# Crystals with the rock-salt structure that contain nitrogen: lattice parameter a and elastic constant C11

This table holds 6 crystals with the rock-salt structure that contain nitrogen. For each one it gives the lattice parameter a and elastic constant C11, as calculated with PBE in SIESTA.

| crystal | a (Å) | C11 (GPa) |
|---|---|---|
| NbN | 4.43 | 648.26 |
| TiN | 4.25 | 574.43 |
| GaN | 4.29 | 317.17 |
| YN | 4.91 | 313.18 |
| AlN | 4.08 | 431.82 |
| HfN | 4.55 | 580.61 |

We see no clear link between the elastic constant C11 and the lattice parameter a in these data.